Using MACE with MACE-MPA-0, the maximum zone-centre phonon frequency without LO shift, minimum optical phonon frequency, density and volume per atom were calculated for 10 crystals of two elements. The table below shows what came out.

<table>
<tr><th>crystal</th><th>structure</th><th>max. phonon at Γ, no LO shift (cm⁻¹)</th><th>min. optical phonon at Γ (cm⁻¹)</th><th>density (g/cm³)</th><th>volume per atom (Å³)</th></tr>
<tr><td>ScB2</td><td>P6/mmm</td><td>729</td><td>374.66</td><td>3.7</td><td>10.03</td></tr>
<tr><td>AuO2</td><td>fluorite</td><td>389</td><td>311.15</td><td>11.9</td><td>10.69</td></tr>
<tr><td>MnFe2</td><td>I4/mmm</td><td>180</td><td>88.61</td><td>8.4</td><td>10.95</td></tr>
<tr><td>Ni4Re</td><td>I4/m</td><td>263</td><td>165.06</td><td>12.0</td><td>11.69</td></tr>
<tr><td>TiS</td><td>NiAs type</td><td>340</td><td>199.23</td><td>4.5</td><td>14.84</td></tr>
<tr><td>NiAg3</td><td>I4/mmm</td><td>172</td><td>100.58</td><td>9.8</td><td>16.19</td></tr>
<tr><td>In3Ni2</td><td>P-3m1</td><td>191</td><td>97.11</td><td>8.4</td><td>18.27</td></tr>
<tr><td>ZrP</td><td>P6_3/mmc</td><td>357</td><td>95.14</td><td>5.4</td><td>18.63</td></tr>
<tr><td>MgAl2</td><td>cubic Laves</td><td>302</td><td>113.02</td><td>2.3</td><td>18.75</td></tr>
<tr><td>ZnSb2</td><td>Pa-3</td><td>153</td><td>10.61</td><td>6.7</td><td>25.45</td></tr>
</table>

Among these crystals, the volume per atom is largest for ZnSb2, where it reaches 25.45 Å³. It is smallest for ScB2, at 10.03 Å³. There is a tendency in the table: where the minimum optical phonon frequency is higher, the volume per atom is usually smaller. It is a tendency, not a strict law, so some crystals may not follow it. We can see an exception when we compare MgAl2 with MnFe2. MgAl2 has the higher minimum optical phonon frequency (113.02 cm⁻¹ against 88.61 cm⁻¹), and yet its volume per atom of 18.75 Å³ is larger than the 10.95 Å³ of MnFe2.